Shear modulus, maximum zone-centre phonon frequency without LO shift and transverse speed of sound calculated for crystals that contain sulfur

Calculations with PET-MAD-S 1.6 in UPET 0.3.1 provided the shear modulus, maximum zone-centre phonon frequency without LO shift and transverse speed of sound of the 12 crystals that contain sulfur listed here.

| crystal | structure | shear modulus (GPa) | max. phonon at Γ, no LO shift (cm⁻¹) | transverse speed of sound (km/s) |
|---|---|---|---|---|
| TiSnS4 | Imma | 29.45 | 365.62 | 2.804 |
| Pb6Te2SeS3 | C2/m | 23.72 | 183.35 | 1.750 |
| Zn2Cd2HgS5 | R3m | 19.89 | 336.38 | 1.965 |
| Mg10TeSe8S | Cm | 17.45 | 351.49 | 2.326 |
| MgCu3Se2S2 | P3m1 | 17.39 | 365.92 | 1.954 |
| MgCd7Se2S6 | P3m1 | 15.49 | 368.77 | 1.822 |
| HfTl2As2S6 | P-3 | 14.60 | 371.50 | 1.647 |
| MgZnPbS3 | P3m1 | 14.40 | 313.96 | 1.624 |
| Cd2HgTe2S | P3m1 | 13.54 | 242.31 | 1.480 |
| CdHg3SeS3 | Amm2 | 13.00 | 274.37 | 1.374 |
| CdHg2Te2S | P3m1 | 12.10 | 236.15 | 1.323 |
| Cs4SnS4 | P-43m | 8.94 | 318.36 | 1.546 |

In this set, Cs4SnS4 has the lowest shear modulus, 8.94 GPa, and TiSnS4 the highest, 29.45 GPa. Crystals with a higher transverse speed of sound mostly have a higher shear modulus as well. Mg10TeSe8S and Pb6Te2SeS3 run against this tendency. The transverse speed of sound is 2.326 km/s for Mg10TeSe8S and 1.750 km/s for Pb6Te2SeS3, but the shear modulus of Mg10TeSe8S, 17.45 GPa, is lower than that of Pb6Te2SeS3, 23.72 GPa.